Calculated density of states near the Fermi level, maximum shift of a host atom, outward shift of the neighbours and defect formation energy of ruthenium vacancies

Each row of the table is one of 10 ruthenium vacancies. The density of states near the Fermi level, maximum shift of a host atom, outward shift of the neighbours and defect formation energy are given for each. The calculations used PBEsol and were run in the unnamed plane-wave code.

```
crystal      crystal structure                                                               defect  DOS within 0.4 eV of the Fermi level (states/eV per atom)  max. shift of a host atom (Å)  mean outward shift of neighbours (Å)  defect formation energy (eV)
Ga4Ru3                    C2/m                          Ru vacancy (10-fold site), cell of 34 atoms                                                      0.691                           0.78                                  -0.1                           0.8
Al7AgPt5Ru2                R3m                           Ru vacancy (site 1 of 2), cell of 44 atoms                                                      0.559                           0.46                                   0.0                           0.7
RuSi                 CsCl type                                         Ru vacancy, cell of 31 atoms                                                      0.212                           0.11                                  -0.1                           2.3
In2Ru                     Fddd                                         Ru vacancy, cell of 23 atoms                                                      0.318                           0.07                                   0.0                           0.9
HfRu                      Cmmm  Ru vacancy, −2% biaxial strain in the (110) plane, cell of 31 atoms                                                      0.305                           0.06                                   0.0                           2.3
PtRu3                     Imm2                 Ru vacancy (next to 3 Pt and 9 Ru), cell of 35 atoms                                                      1.082                           0.05                                   0.0                           2.0
RuW                    WC type                                         Ru vacancy, cell of 35 atoms                                                      0.865                           0.05                                   0.0                           3.2
Nb3Ru                   P4/mmm                                         Ru vacancy, cell of 31 atoms                                                      0.711                           0.05                                   0.0                           3.5
Ru7Mo                     Cmm2                           Ru vacancy (site 4 of 4), cell of 31 atoms                                                      0.943                           0.04                                   0.0                           3.5
Ru6WMo                   P-6m2                           Ru vacancy (site 1 of 2), cell of 23 atoms                                                      0.992                           0.04                                   0.0                           3.0
```

For the Ru vacancy in PtRu3 the density of states near the Fermi level is 1.082 states/eV per atom. No crystal in the table goes above that. For the Ru vacancy in RuSi it is 0.212 states/eV per atom, and none goes below. A rough rule holds in this set. A larger maximum shift of a host atom tends to come with a lower density of states near the Fermi level. Treat it as a tendency only. Here is a case that breaks the rule. The Ru vacancy in Ga4Ru3 has a maximum shift of a host atom of 0.78 Å, the Ru vacancy in HfRu one of 0.06 Å. So the maximum shift of a host atom is larger for the Ru vacancy in Ga4Ru3. Its density of states near the Fermi level is 0.691 states/eV per atom, though, and that is higher than 0.305 states/eV per atom for the Ru vacancy in HfRu.